Calculated change in volume per atom and distance to the site's neighbours of point defects in crystals that contain mercury

Below are calculated values for 9 point defects in crystals that contain mercury. The table gives the change in volume per atom and distance to the site's neighbours, computed with PBEsol in the unnamed code.

```
crystal	crystal structure	defect	change in volume (%)	mean distance to neighbours (Å)
Cu2HgSiTe4	I-42m	Cd-doped, cell of 32 atoms	2.8	2.789
Ag2HgSiTe2Se2	C2	Au-doped, cell of 32 atoms	-1.0	2.670
MgHgTe2	I-42d	25% Ag	-1.4	2.722
Hg4TeSe3	P3m1	Bi-doped, cell of 32 atoms	2.0	2.959
GaCuHg2S4	I-4	10% Ag	-0.7	2.496
Mg2Zn2Hg3Te7	Cm	14.3% Sb	-0.5	2.730
MgCdHg3S5	Imm2	6.67% Ag	-0.6	2.486
ZnCdHg2Te4	I-4	In-doped, cell of 32 atoms	1.1	2.853
Ga2HgSe4	I-4	5% Bi	1.6	2.744
```

Bi-doped Hg4TeSe3 has the largest distance to the site's neighbours in the table, 2.959 Å. MgCdHg3S5 with 6.67% Ag has the smallest, 2.486 Å. As a tendency, the distance to the site's neighbours is larger in crystals whose change in volume per atom is larger. MgCdHg3S5 with 6.67% Ag and MgHgTe2 with 25% Ag go against this. MgCdHg3S5 with 6.67% Ag has a larger change in volume per atom (-0.6 % against -1.4 %), yet its distance to the site's neighbours is smaller (2.486 Å against 2.722 Å). Of the crystals in the table, 6 contain tellurium. They average 2.787 Å in distance to the site's neighbours. The remaining crystals average 2.575 Å.